# Crystals that contain zinc compared by Poisson's ratio, formation energy, elastic constant C11 and elastic constant C44

Using MACE and the MACE-MPA-0 method, we computed the Poisson's ratio, formation energy, elastic constant C11 and elastic constant C44 for 11 crystals that contain zinc, and the table gathers them in one place.

| crystal | structure | Poisson's ratio | formation energy (eV/atom) | C11 (GPa) | C44 (GPa) |
|---|---|---|---|---|---|
| LaZnRu2 | P6_3/mmc | 0.4445 | -0.172 | 153.4 | 23.58 |
| ZnNi2Ge | Heusler | 0.4373 | -0.228 | 146.6 | 57.96 |
| Zn2CuO3 | P3m1 | 0.3921 | -1.205 | 182.2 | 22.40 |
| Zn3CdO4 | R3m | 0.3696 | -1.429 | 165.9 | 25.05 |
| ZnO | wurtzite | 0.3613 | -1.572 | 189.8 | 35.11 |
| ZnO | rock salt | 0.3365 | -1.434 | 241.7 | 88.50 |
| Mn2ZnIn8Cu | P422 | 0.3252 | 0.043 | 75.1 | 20.37 |
| Zn2GaIn3O8 | R-3m | 0.3135 | -1.712 | 222.0 | 55.20 |
| Zn2AlCuTe4 | I-42m | 0.3016 | -0.430 | 63.8 | 29.03 |
| Zn4BeSe5 | I-4 | 0.2932 | -0.735 | 94.7 | 40.51 |
| Sr2ZnTeO6 | Fm-3m | 0.2827 | -2.155 | 182.4 | 72.88 |

The formation energy and the elastic constant C11 are broadly linked in an inverse way, in that crystals with a higher formation energy mostly show a lower elastic constant C11. Compare ZnO (rock salt) and Sr2ZnTeO6: the formation energy is higher for ZnO (rock salt) (-1.434 eV/atom, against -2.155 eV/atom), while the elastic constant C11 is higher (241.7 GPa, against 182.4 GPa).